**Results for crystals of three elements: elastic constant C33, Young's modulus and elastic constant C12**

This table covers 13 crystals of three elements. Their elastic constant C33, Young's modulus and elastic constant C12 come from MACE-MPA-0 calculations run in MACE.

| crystal | structure | C33 (GPa) | Young's modulus (GPa) | C12 (GPa) |
|---|---|---|---|---|
| TaCrN2 | P-6 | 479.42 | 156 | 226.25 |
| Hf2WC3 | I4/mmm | 692.58 | 518 | 214.58 |
| Cr4BC | I422 | 539.31 | 520 | 203.65 |
| TaV2N3 | P-6m2 | 482.99 | 262 | 176.79 |
| Zr3RuN4 | I4/mmm | 389.68 | 250 | 150.44 |
| NbGaO4 | I-4m2 | 193.65 | 128 | 140.08 |
| Al3CuRu | I4mm | 293.56 | 193 | 125.91 |
| TiAlAg | P3m1 | 176.93 | 71 | 82.02 |
| CaBi2O6 | P4_2/mnm | 191.46 | 113 | 78.51 |
| MnCo5Pd2 | I4/mmm | 235.68 | 217 | 74.78 |
| CsCrS2 | R-3m | 93.32 | 76 | 30.76 |
| LaY3P4 | I4/mmm | 191.25 | 139 | 30.60 |
| Cs3ICl2 | P-6m2 | 26.75 | 13 | 9.06 |

The Young's modulus ranges from 13 GPa for Cs3ICl2 to 520 GPa for Cr4BC. In most pairs, the crystal with the higher elastic constant C33 also has the higher Young's modulus. Compare TaCrN2 with MnCo5Pd2: the elastic constant C33 is 479.42 GPa against 235.68 GPa, while the Young's modulus is 156 GPa against 217 GPa, so TaCrN2 has the lower Young's modulus despite the higher elastic constant C33.